### Mean nearest-neighbour distance and surface energy of films with (110) faces that contain tungsten

The table lists the mean nearest-neighbour distance and surface energy of 8 films with (110) faces that contain tungsten. All values were calculated with PBE in CP2K 2026.2.

| crystal | crystal structure | film | mean nearest-neighbour distance (Å) | surface energy (J/m²) |
|---|---|---|---|---|
| WGe2(110) | I4/mmm | 9.4 Å | 2.597 | 1.604 |
| Ag4WO4(110) | I4/mmm | 9.9 Å | 2.090 | 0.320 |
| TiRu2W(110) | P4/mmm | 6.3 Å | 2.628 | 2.420 |
| NiW2(110) | I4/mmm | 9.0 Å | 2.594 | 2.771 |
| WO2(110) | P4_2/mnm | 3.5 Å | 1.963 | 1.413 |
| WSiGe(110) | I4mm | 9.2 Å | 2.559 | 1.924 |
| W6C5(110) | C2/m | 8.7 Å | 2.030 | 2.189 |
| W(110) | bcc | 6.8 Å | 2.693 | 3.414 |

A tendency is seen between surface energy and mean nearest-neighbour distance. Where the surface energy is higher, the mean nearest-neighbour distance is mostly larger too. Against this tendency, the mean nearest-neighbour distance of W6C5(110) (2.030 Å) is smaller than that of WGe2(110) (2.597 Å), although W6C5(110) has a higher surface energy (2.189 J/m² against 1.604 J/m²). The mean nearest-neighbour distance ranges from 1.963 Å for WO2(110) to 2.693 Å for W(110).